Crystals that contain silicon, calculated effective electron mass, effective hole mass, volume per atom and formation energy

Calculated values (PBEsol, GPAW) of the effective electron mass, effective hole mass, volume per atom and formation energy are tabulated for 6 crystals that contain silicon.

| crystal | structure | electron mass (mₑ) | hole mass (mₑ) | volume per atom (Å³) | formation energy (eV/atom) |
|---|---|---|---|---|---|
| Zr2HfSiO8 | Immm | 0.8 | 1.73 | 11.384 | -3.19 |
| SiGeO4 | P-42_1m | 0.3 | 1.27 | 8.699 | -2.23 |
| SiGe5Sn3C9 | P31m | 0.3 | 0.37 | 13.091 | 0.51 |
| Si2GeSnO8 | Imm2 | 0.3 | 1.32 | 9.375 | -2.15 |
| ZnHgSiSe2S2 | C2 | 0.2 | 0.36 | 22.801 | -0.49 |
| Mg2SiSnAs4 | I-4 | 0.1 | 0.24 | 25.409 | -0.28 |

As a rule, the effective hole mass falls as the formation energy rises in this table. SiGe5Sn3C9 and ZnHgSiSe2S2 run against this. SiGe5Sn3C9 has the higher formation energy (0.51 eV/atom against -0.49 eV/atom), but its effective hole mass, 0.37 mₑ, is larger than the 0.36 mₑ of ZnHgSiSe2S2. Averaged over the 3 crystals that contain oxygen, the formation energy is -2.52 eV/atom. Over the remaining crystals it is -0.09 eV/atom.